Computed volume per atom, formation energy, band gap and effective hole mass in crystals of space group Fm-3m that contain bismuth

The volume per atom, formation energy, band gap and effective hole mass shown below were computed for 10 crystals of space group Fm-3m that contain bismuth using r2SCAN in VASP.

| crystal | volume per atom (Å³) | formation energy (eV/atom) | band gap (eV) | hole mass (mₑ) |
|---|---|---|---|---|
| Sr2RuBiO6 | 14.735 | -1.99 | 0.365 | 0.20 |
| Ba2RuBiO6 | 15.314 | -2.08 | 0.653 | 0.22 |
| Sr6BiPN2 | 27.285 | -1.03 | 0.701 | 0.27 |
| Sr6BiAsN2 | 27.559 | -1.08 | 0.678 | 0.25 |
| Sr6BiSbN2 | 28.320 | -1.11 | 0.558 | 0.24 |
| Cs2AgBiCl6 | 31.542 | -1.57 | 2.176 | 0.44 |
| K3BiCl6 | 35.407 | -1.74 | 4.490 | 1.64 |
| Cs2AgBiBr6 | 36.468 | -1.42 | 1.652 | 0.39 |
| K3Bi | 39.779 | -0.50 | 0.731 | 0.36 |
| Cs3Bi | 51.519 | -0.49 | 0.784 | 0.77 |

Among these crystals, K3BiCl6 has the largest band gap, at 4.490 eV, while Sr2RuBiO6 has the smallest, at 0.365 eV. On the whole, the effective hole mass is larger where the band gap is larger, although the trend is not strict. An example of an exception is provided by Ba2RuBiO6 and Sr6BiSbN2. The band gap is larger for Ba2RuBiO6 (0.653 eV) than for Sr6BiSbN2 (0.558 eV), but the effective hole mass is smaller for Ba2RuBiO6, at 0.22 mₑ against 0.24 mₑ. When one element is replaced by the next down its group of the periodic table, the band gap falls at each step: Sr6BiPN2 0.701 eV, Sr6BiAsN2 0.678 eV, Sr6BiSbN2 0.558 eV.